The mean nearest-neighbour distance, density and band gap of 8 crystals that contain oxygen appear in the table that follows. They come from calculations with PBEsol, carried out in VASP. We should add that the mean atomic mass comes from the formula of each crystal rather than from the calculations.

```
crystal,structure,mean nearest-neighbour distance (Å),mean atomic mass (u),density (g/cm³),band gap (eV)
SrFe7O12,Im-3,1.91,33.53,6.119,0.00
TiPbBi2O6,R3,2.09,76.90,8.575,2.02
CaSn3Pb2O9,P4mm,2.13,63.64,7.773,1.26
Na2CaZrO4,C2/m,2.21,30.16,3.895,3.61
K3NaTe2O6,P-3,2.15,40.96,3.759,3.46
Li2NbAsO6,R3,1.90,27.77,4.482,2.93
BaSrNbBiO6,I-4,2.16,62.28,6.888,2.21
ZrHf2VO8,C2/m,2.11,52.26,8.521,0.00
```

Crystals with a larger band gap tend, on the whole, to have a lower density. Compare TiPbBi2O6 with SrFe7O12: TiPbBi2O6 has the larger band gap, 2.02 eV as against 0.00 eV, and yet its density (8.575 g/cm³) is higher than that of SrFe7O12 (6.119 g/cm³).